# Sulfur vacancies compared by maximum shift of a host atom and outward shift of the neighbours

Values of maximum shift of a host atom and outward shift of the neighbours were computed with SevenNet-l3i5+D3(BJ) in SevenNet for 13 sulfur vacancies. They are listed below.

| crystal | crystal structure | defect | max. shift of a host atom (Å) | mean outward shift of neighbours (Å) |
|---|---|---|---|---|
| GaInSeS | – | S vacancy, sheet, cell of 35 atoms | 0.24 | -0.2 |
| Sn3SeS5 | P3m1 | S vacancy (site 1 of 5), cell of 35 atoms | 0.54 | 0.0 |
| SnSeS | P3m1 | S vacancy (site 2 of 2), cell of 23 atoms | 0.67 | 0.0 |
| BiSb3Te3S3 | Cm | S vacancy (next to 2 Bi), cell of 29 atoms | 0.14 | 0.0 |
| MoSeS | P3m1 | S vacancy (site 4 of 4), cell of 35 atoms | 0.08 | 0.0 |
| MoS2 | R3m | S vacancy (site 2 of 2), +1.5% biaxial strain in the (0001) plane, cell of 35 atoms | 0.07 | 0.1 |
| Mo2SeS3 | P3m1 | S vacancy (site 3 of 3), cell of 23 atoms | 0.08 | 0.1 |
| WMoTeS3 | P3m1 | S vacancy (site 2 of 3), cell of 23 atoms | 0.11 | 0.1 |
| ZrSnS4 | P-3m1 | S vacancy (next to 3 Zr), cell of 23 atoms | 0.15 | 0.1 |
| Mo2TeS3 | P3m1 | S vacancy (site 3 of 3), cell of 23 atoms | 0.31 | 0.2 |
| ZrS2 | CdI2 type | S vacancy, cell of 26 atoms | 0.31 | 0.3 |
| Al4TeSe2S | P3m1 | S vacancy, cell of 31 atoms | 0.33 | 0.3 |
| HfSeS | – | S vacancy, sheet, cell of 35 atoms | 0.38 | 0.4 |

The values show no clear connection between maximum shift of a host atom and outward shift of the neighbours.